# Defect formation energy and gap between filled and empty levels across a set of oxygen vacancies

Each row of the table is one of 15 oxygen vacancies, and the columns give the defect formation energy and gap between filled and empty levels. These values were obtained by calculation with LDA in GPAW.

```
crystal    crystal structure                                                              defect  defect formation energy (eV)  gap between filled and empty levels (eV)
Mg2NbAlO6                 R3                           O vacancy (site 2 of 2), cell of 39 atoms                           7.1                                      0.74
LaYTa2O8                  C2                           O vacancy (site 4 of 4), cell of 23 atoms                           6.9                                      0.97
Mg3Zn2O5                C2/m                 O vacancy (next to 5 Mg and 1 Zn), cell of 29 atoms                           6.6                                      2.37
Zr2SiGeO8                I-4                          O vacancy (next to 1 Si), cell of 23 atoms                           6.2                                      2.03
K2TaNbO6              P4/mmm                          O vacancy (next to 2 Ta), cell of 29 atoms                           6.1                                      0.00
ZrSiO4              I4_1/amd                                         O vacancy, cell of 35 atoms                           6.1                                      2.60
BaSrTi2O6                 Cm                           O vacancy (site 3 of 4), cell of 29 atoms                           5.6                                      0.00
Mg3Zn5O8                Amm2                           O vacancy (site 5 of 5), cell of 31 atoms                           4.8                                      1.93
HfGeSn2O8               Cmm2                           O vacancy (site 1 of 4), cell of 23 atoms                           4.6                                      2.10
SnO2                P4_2/mnm  O vacancy, +3% biaxial strain in the (001) plane, cell of 23 atoms                           4.5                                      1.09
GeSnO4                  Cmmm                 O vacancy (next to 1 Ge and 2 Sn), cell of 23 atoms                           4.4                                      1.48
Mg2PtO4                 Imma                 O vacancy (next to 3 Mg and 1 Pt), cell of 27 atoms                           4.4                                      0.84
Sr2TiMnO6               I4/m                           O vacancy (site 1 of 2), cell of 39 atoms                           4.1                                      0.00
TaSbO5                    Pm                 O vacancy (next to 2 Sb and 1 Ta), cell of 27 atoms                           4.0                                      0.72
MgZn4CdO6               P3m1                           O vacancy (site 1 of 6), cell of 35 atoms                           2.2                                      1.13
```

Knowing the gap between filled and empty levels of a crystal in this table tells you little about its defect formation energy. Splitting the table helps here. Crystals that contain germanium, 3 in all, average 1.87 eV in gap between filled and empty levels, and the rest average 1.03 eV.